Calculated density, volume per atom and band gap of crystals that contain nitrogen

The table covers 10 crystals that contain nitrogen. Their density, volume per atom and band gap were obtained from calculations with PBEsol in GPAW 26.7.0.

| crystal | density (g/cm³) | volume per atom (Å³) | band gap (eV) |
|---|---|---|---|
| LuN (rock salt) | 12.05 | 13.02 | 0.00 |
| AlB2N3 (Cc) | 2.81 | 8.93 | 3.19 |
| Zr2Si3GeN8 (Pm) | 4.19 | 12.78 | 1.95 |
| Hf2N (rutile) | 13.55 | 15.16 | 0.00 |
| Ge3Sn3N8 (R3) | 6.25 | 13.03 | 0.70 |
| NbVN2 (Ama2) | 7.56 | 9.44 | 0.00 |
| HfVN2 (P-6m2) | 10.72 | 9.97 | 0.00 |
| Ge2N2O (Imm2) | 4.52 | 13.92 | 2.58 |
| Ca2ZnN2 (I4/mmm) | 3.67 | 15.69 | 0.68 |
| Nb2CN (P4/mmm) | 8.22 | 10.70 | 0.00 |

Across the table, the band gap largely falls as the density rises. Compare Ge2N2O and Ca2ZnN2: density 4.52 g/cm³ and 3.67 g/cm³, band gap 2.58 eV and 0.68 eV. Despite the higher density, Ge2N2O has the larger band gap. Averaged over the 3 crystals that contain germanium, the band gap is 1.74 eV, against 0.55 eV for the rest.